Bulk modulus, lattice parameter b, shear modulus and lattice parameter c across crystals of space group P2_1/m that contain sulfur

The table lists bulk modulus, lattice parameter b, shear modulus and lattice parameter c for 6 crystals of space group P2_1/m that contain sulfur, calculated with rVV10 in the unnamed plane-wave code.

```
crystal  bulk modulus (GPa)   b (Å)  shear modulus (GPa)  c (Å)
WMoTeS3               50.92  3.3041                 31.2  13.25
ReWTeS3               46.81  3.2500                 26.8  13.21
ThS3                  36.52  4.1962                 17.5   9.09
Ge2SeS                30.05  3.8335                 16.8  10.99
Sn3Se3S               33.47  4.0605                 14.3  10.77
WSnTeS3               32.72  3.3571                  9.1  12.62
```

Crystals with a higher bulk modulus mostly have a higher shear modulus. Sn3Se3S departs from this. Its bulk modulus is higher than that of Ge2SeS (33.47 GPa against 30.05 GPa), yet its shear modulus is lower (14.3 GPa against 16.8 GPa). Of the crystals listed, WMoTeS3 has the highest bulk modulus (50.92 GPa) and Ge2SeS the lowest bulk modulus (30.05 GPa).